Calculated density and lattice parameter a for crystals of space group Pm-3m that contain nitrogen

Using VASP with PBE+rVV10L, the density and lattice parameter a were calculated for 8 crystals of space group Pm-3m that contain nitrogen, and the results are collected in the table below. The column with the mean atomic mass follows from the formula alone and is not a calculated result.

```
crystal	mean atomic mass (u)	density (g/cm³)	a (Å)
Ti3InN4	39.3	6.238	4.374
ZnNi3N	51.1	8.019	3.754
Y3InN4	54.7	6.351	4.855
InNi3N	61.0	8.784	3.863
Al3InN4	31.5	5.343	4.277
Mn3RhN	56.3	8.919	3.743
Sc3InN4	38.2	5.358	4.559
CdNi3N	60.5	8.836	3.845
```

In most cases, a crystal with a higher density has a smaller lattice parameter a. Y3InN4 departs from this tendency: its density is higher than that of Al3InN4 (6.351 g/cm³ against 5.343 g/cm³), yet its lattice parameter a is larger (4.855 Å against 4.277 Å). Of the crystals in the table, Y3InN4 has the largest lattice parameter a, at 4.855 Å, and Mn3RhN has the smallest lattice parameter a, at 3.743 Å.